Calculated values of the formation energy and band gap follow for 10 crystals of space group Imm2. The method is PBE, and the program is GPAW. The column of mean atomic mass is derived from the formula and is not a result of the calculations.

| crystal | formation energy (eV/atom) | band gap (eV) | mean atomic mass (u) |
|---|---|---|---|
| LaYAl2O6 | -3.25 | 4.183 | 37.8 |
| YNbO4 | -3.08 | 3.839 | 41.0 |
| Sr2ScBiO6 | -2.38 | 2.054 | 52.5 |
| Si3GeSn4O16 | -1.87 | 1.536 | 37.0 |
| Sc2AlIn2N5 | -0.75 | 1.406 | 41.7 |
| SrTiGa2Pt2 | -0.63 | 0.000 | 110.8 |
| ZnCd2TeSe2 | -0.57 | 0.419 | 96.0 |
| Ta2Nb2MoC5 | -0.50 | 0.000 | 70.4 |
| Al2Ga2InSb5 | -0.16 | 0.189 | 91.7 |
| Li3PbC2 | 0.49 | 0.000 | 42.0 |

Of the crystals in the table, 4 contain oxygen. Their mean band gap is 2.903 eV, against 0.336 eV for the remaining ones. In most cases, a crystal whose band gap is larger has a lower formation energy. An exception: Al2Ga2InSb5, with a larger band gap than SrTiGa2Pt2 (0.189 eV against 0.000 eV), has a formation energy of -0.16 eV/atom, which is higher than the -0.63 eV/atom of SrTiGa2Pt2.